**Computed maximum atomic spin moment and band gap on the k-point mesh across crystals that contain barium**

This table collects calculated maximum atomic spin moment and band gap on the k-point mesh for 14 crystals that contain barium, obtained with r2SCAN in VASP. Before these calculations, all structures had been relaxed with PBE+U. Gaps under 0.1 eV are given as zero. The mean atomic mass requires no calculation beyond the formula itself.

| crystal | max. spin moment of an atom (μB) | mean atomic mass (u) | gap on the k-point mesh (eV) |
|---|---|---|---|
| Ba5Fe2RuO10 (I4/mmm) | 3.83 | 58.86 | 0.00 |
| BaCo2B2O7 (C2) | 2.88 | 32.40 | 0.84 |
| BaCrCoF7 (C2/c) | 2.86 | 38.12 | 1.56 |
| BaCrAlO4 (C2) | 2.85 | 40.04 | 0.35 |
| Ba4ZrMn3O12 (R-3m) | 2.81 | 49.87 | 2.36 |
| Ba4Cr3O10 (I4/mmm) | 2.42 | 50.90 | 0.00 |
| Ba2NiSbO6 (Fm-3m) | 1.83 | 55.11 | 0.00 |
| BaSrNi3F10 (C2/m) | 1.76 | 39.40 | 3.20 |
| Ba4TaVO8 (C2/m) | 1.71 | 64.94 | 0.00 |
| BaYV2O6 (P-1) | 1.70 | 42.41 | 0.25 |
| Ba2NiMoO6 (Fm-3m) | 1.68 | 52.53 | 2.39 |
| Ba3Ni2O5F2 (I4/mmm) | 1.15 | 53.95 | 0.00 |
| Ba2CaV3O9 (C2/m) | 1.07 | 40.77 | 0.16 |
| BaNaVO4 (P3m1) | 0.00 | 39.32 | 3.80 |

In this table, the mean atomic mass tends to fall as the band gap on the k-point mesh rises. Ba2NiMoO6 has a larger band gap on the k-point mesh than BaCrAlO4 (2.39 eV against 0.35 eV), yet its mean atomic mass is higher: 52.53 u against 40.04 u.